Below are 7 crystals that contain palladium with their elastic constant C44, mean nearest-neighbour distance, density and Poisson's ratio, each calculated with LDA using GPAW 26.7.0. Volumes from LDA tend to come out a little smaller than measured ones, which makes the densities a little too high.

\begin{tabular}{lrrrrr}
\hline
crystal & structure & C44 (GPa) & mean nearest-neighbour distance (Å) & density (g/cm³) & Poisson's ratio \\
\hline
ScPd3 & Cu3Au type & 104.04 & 2.76 & 10.2 & 0.319 \\
YPd3 & Cu3Au type & 85.32 & 2.84 & 10.5 & 0.321 \\
LaPd3 & Cu3Au type & 61.70 & 2.91 & 10.9 & 0.330 \\
InPd & CsCl type & 57.98 & 2.78 & 11.1 & 0.394 \\
Pd3Sn & Cu3Au type & 85.67 & 2.79 & 11.9 & 0.339 \\
Pd3Ru & Cu3Au type & 141.96 & 2.70 & 12.6 & 0.323 \\
Pd3Pb & Cu3Au type & 72.80 & 2.83 & 13.7 & 0.351 \\
\hline
\end{tabular}

The Poisson's ratio spans from 0.319 for ScPd3 to 0.394 for InPd. In general, crystals with a higher Poisson's ratio have a lower elastic constant C44, although the relation is only approximate. The trend does not hold for Pd3Sn and YPd3. With 0.339 against 0.321, Pd3Sn has the higher Poisson's ratio, and still its elastic constant C44, at 85.67 GPa, is higher than that of YPd3, at 85.32 GPa.